Table of defect formation energy and maximum shift of a host atom for point defects in crystals that contain zirconium

Listed here are 8 point defects in crystals that contain zirconium with their defect formation energy and maximum shift of a host atom. I obtained every value from PET-OMat-S calculations run in UPET 0.3.1.

```
crystal,crystal structure,defect,defect formation energy (eV),max. shift of a host atom (Å)
ZrHf5N6,P-62m,"N vacancy, cell of 35 atoms",3.446,0.05
ZrHfAl4C5,R3m,"Al vacancy (site 2 of 4), cell of 32 atoms",5.943,0.13
ZrTiN2,R-3m,"Zr vacancy, cell of 27 atoms",2.609,0.12
ZrPdAs,P-62m,"As-on-Pd antisite, cell of 27 atoms",1.533,0.34
ZrSi5C6,R3,"Si vacancy (site 3 of 3), cell of 23 atoms",7.390,0.21
Zr2HfTiN4,Pmm2,"Zr vacancy (site 2 of 2), cell of 31 atoms",2.961,0.11
Zr6AlSiC4,P-6m2,"Zr vacancy (site 2 of 3), cell of 35 atoms",4.705,0.76
Zr2HfN3,P-3m1,"N interstitial, cell of 25 atoms",2.946,0.31
```

At the top end of maximum shift of a host atom is the Zr vacancy in Zr6AlSiC4 with 0.76 Å. At the bottom end is the N vacancy in ZrHf5N6 with 0.05 Å. The defect formation energy and the maximum shift of a host atom do not follow each other in any clear way here. Among the 4 entries that contain nitrogen, the maximum shift of a host atom averages 0.15 Å. The remaining crystals average 0.36 Å.

The defect energies are for neutral defects, with atoms exchanged with the pure elements.